### Table of formation energy, mean nearest-neighbour distance and density for crystals that contain nitrogen

The table below gives the formation energy, mean nearest-neighbour distance and density of 8 crystals that contain nitrogen, calculated with PBEsol in Quantum ESPRESSO. The column for mean atomic mass requires no calculation, since it follows from the formula.

```json
[
  {"crystal": "Ta2MoN3", "structure": "P3", "formation energy (eV/atom)": -1.067, "mean nearest-neighbour distance (Å)": 2.05, "mean atomic mass (u)": 83.31, "density (g/cm³)": 12.6},
  {"crystal": "Hf2NbN3", "structure": "Immm", "formation energy (eV/atom)": -1.727, "mean nearest-neighbour distance (Å)": 2.21, "mean atomic mass (u)": 81.98, "density (g/cm³)": 12.3},
  {"crystal": "ZrHf2CN2", "structure": "Pm", "formation energy (eV/atom)": -1.676, "mean nearest-neighbour distance (Å)": 2.26, "mean atomic mass (u)": 81.37, "density (g/cm³)": 11.4},
  {"crystal": "TaNbVN3", "structure": "P3", "formation energy (eV/atom)": -1.294, "mean nearest-neighbour distance (Å)": 2.01, "mean atomic mass (u)": 61.14, "density (g/cm³)": 9.6},
  {"crystal": "NaScI2N2", "structure": "P4/mbm", "formation energy (eV/atom)": -0.930, "mean nearest-neighbour distance (Å)": 2.27, "mean atomic mass (u)": 58.29, "density (g/cm³)": 3.4},
  {"crystal": "HfV4N5", "structure": "Immm", "formation energy (eV/atom)": -1.307, "mean nearest-neighbour distance (Å)": 2.03, "mean atomic mass (u)": 45.23, "density (g/cm³)": 8.2},
  {"crystal": "Cr4CN3", "structure": "Pmmm", "formation energy (eV/atom)": -0.366, "mean nearest-neighbour distance (Å)": 2.00, "mean atomic mass (u)": 32.75, "density (g/cm³)": 6.5},
  {"crystal": "Ga2C3N6", "structure": "R-3c", "formation energy (eV/atom)": -0.063, "mean nearest-neighbour distance (Å)": 1.37, "mean atomic mass (u)": 23.59, "density (g/cm³)": 3.4}
]
```

The formation energy and the density tend to move in opposite directions: crystals with a higher formation energy mostly show a lower density. This does not hold for Ta2MoN3 and ZrHf2CN2. The formation energy of Ta2MoN3 is higher, at -1.067 eV/atom against -1.676 eV/atom, but its density is higher, at 12.6 g/cm³ against 11.4 g/cm³.